Below, 10 films that contain antimony are compared by their electron affinity, surface energy and band gap, each calculated with r2SCAN as implemented in VASP 6.6.1.

\begin{tabular}{lrrrrr}
\hline
crystal & crystal structure & film & electron affinity (eV) & surface energy (J/m²) & band gap (eV) \\
\hline
Ga3InSb2As2(11-20) & P3m1 & 4.3 Å & 3.77 & 0.36 & 1.7 \\
Al4GaSb5(100) & Imm2 & 4.3 Å & 3.67 & 0.53 & 1.7 \\
AlGa2Sb3(11-20) & P3m1 & 4.4 Å & 3.77 & 0.48 & 1.4 \\
Al2SbP(11-20) & R3m & 8.3 Å & 4.14 & 0.65 & 1.2 \\
CdSb2(100) & Pna2\_1 & 22.7 Å & 3.56 & 0.26 & 1.0 \\
GaSb(110) & zinc blende & 8.6 Å & 3.99 & 0.56 & 0.7 \\
Al2GaInSbAs3(010) & Cm & 6.2 Å & 4.72 & 0.71 & 0.6 \\
AlGaIn3Sb5(11-20) & R3m & 6.8 Å & 4.49 & 0.50 & 0.4 \\
TiCoSb(110) & half-Heusler & 10.4 Å & 4.10 & 1.92 & 0.3 \\
ScNiSb(110) & half-Heusler & 12.8 Å & 3.69 & 1.51 & 0.2 \\
\hline
\end{tabular}

The surface energy and the band gap tend to run counter to each other, with a higher surface energy generally accompanied by a smaller band gap. Al4GaSb5(100) does not fit this tendency: its surface energy is higher than that of CdSb2(100) (0.53 J/m² against 0.26 J/m²), yet its band gap is larger (1.7 eV against 1.0 eV).